For each of 10 point defects in crystals that contain molybdenum, the table gives the change in volume per atom, substitution energy and distance to the site's neighbours as calculated with PBEsol in VASP.

```
crystal   crystal structure                                                              defect  change in volume (%)  substitution energy (eV)  mean distance to neighbours (Å)
MoN                P6_3/mmc                                           P-doped, cell of 32 atoms                 3.006                       2.0                           2.2973
W2MoSi6                Fmmm                                          In-doped, cell of 27 atoms                 2.408                       2.4                           2.6953
MoSiC2                P-4m2                                          In-doped, cell of 32 atoms                 1.234                       0.0                           2.2159
KMo3S3               P6_3/m                                          Nb-doped, cell of 28 atoms                 0.453                      −0.4                           2.6475
AlPtMo6                Pm-3                                          Ag-doped, cell of 32 atoms                 0.263                       2.2                           2.7878
AlRu2Mo             Heusler                                           W-doped, cell of 32 atoms                 0.111                      −0.1                           2.6117
TiAl6Mo              P4/mmm  W-doped, −1.2% biaxial strain in the (001) plane, cell of 32 atoms                −0.488                       1.1                           2.7597
NaMo3Se3             P6_3/m                                          Li-doped, cell of 28 atoms                −0.747                       0.3                           3.3583
Mo3Sb7                Im-3m                                           P-doped, cell of 40 atoms                −1.206                      −0.1                           2.7947
WMoO6                  P4mm                                          Cr-doped, cell of 32 atoms                −1.493                       2.4                           1.7647
```

Pair with matching distance to the site's neighbours but differing substitution energy: In-doped W2MoSi6 (2.6953 Å, 2.4 eV) and Nb-doped KMo3S3 (2.6475 Å, −0.4 eV). Sorting by distance to the site's neighbours does not bring the values of substitution energy into any recognizable order.